# Longitudinal speed of sound and elastic constant C44 of crystals that contain tellurium

This table holds calculated longitudinal speed of sound and elastic constant C44 of 8 crystals that contain tellurium. Method: MACE-MPA-0, program: MACE 0.3.16. Mean atomic masses come from the formulas, not from the calculations.

```
crystal     structure  longitudinal speed of sound (km/s)  mean atomic mass (u)  C44 (GPa)
Cu3BiTe4        I-42m                               2.800                113.75        8.4
Cd4Te2SeS        P3m1                               3.256                101.98       11.0
Hg4Te2SeS        P3m1                               2.770                146.07       12.0
Ba3Zr2Te7      I4/mmm                               3.374                123.97       12.6
Zn4Te2SeS        P3m1                               3.868                 78.47       17.4
Eu2TeS         P4/mmm                               3.504                115.90       19.2
Al2CuAgTe4      I-42m                               3.595                 91.97       22.1
Zn2GaAgTe4      I-42m                               3.385                102.34       23.9
```

The highest elastic constant C44 belongs to Zn2GaAgTe4 (23.9 GPa), the lowest to Cu3BiTe4 (8.4 GPa). Crystals with a higher longitudinal speed of sound mostly have a higher elastic constant C44 as well. Compare Zn4Te2SeS and Zn2GaAgTe4: the longitudinal speed of sound is higher for Zn4Te2SeS (3.868 km/s, against 3.385 km/s), but the elastic constant C44 is lower (17.4 GPa, against 23.9 GPa). In the series Zn4Te2SeS 17.4 GPa, Cd4Te2SeS 11.0 GPa, Hg4Te2SeS 12.0 GPa, one element moves down its group, but the elastic constant C44 neither rises nor falls throughout. Ba3Zr2Te7 and Zn2GaAgTe4 match in longitudinal speed of sound (3.374 km/s against 3.385 km/s) but not in elastic constant C44 (12.6 GPa against 23.9 GPa).